# Crystals that contain oxygen, with calculated maximum atomic spin moment and band gap

The table lists 9 crystals that contain oxygen with their maximum atomic spin moment and band gap. All values were calculated with WC in GPAW 26.7.0. These calculations start from structures relaxed with PBE.

| crystal | max. spin moment of an atom (μB) | band gap (eV) |
|---|---|---|
| InFeO3 (R-3) | 3.85 | 0.746 |
| MgMn2O4 (Cmcm) | 3.37 | 0.316 |
| VCrO4 (Cmcm) | 2.59 | 0.550 |
| Fe2PbO4 (Ama2) | 3.45 | 1.433 |
| Hf3VO8 (Cm) | 0.96 | 0.611 |
| TlNiO3 (R3c) | 0.36 | 0.000 |
| SrRuO3 (P4/mmm) | 0.87 | 0.000 |
| TiVO4 (Imm2) | 0.94 | 0.000 |
| Cu4O3 (I4_1/amd) | 0.19 | 0.000 |

The maximum atomic spin moment and the band gap tend to rise together. Where the maximum atomic spin moment is larger, the band gap is mostly larger too. MgMn2O4 and Hf3VO8 go against this tendency. MgMn2O4 has the larger maximum atomic spin moment of the two (3.37 μB against 0.96 μB). Yet its band gap is smaller (0.316 eV against 0.611 eV).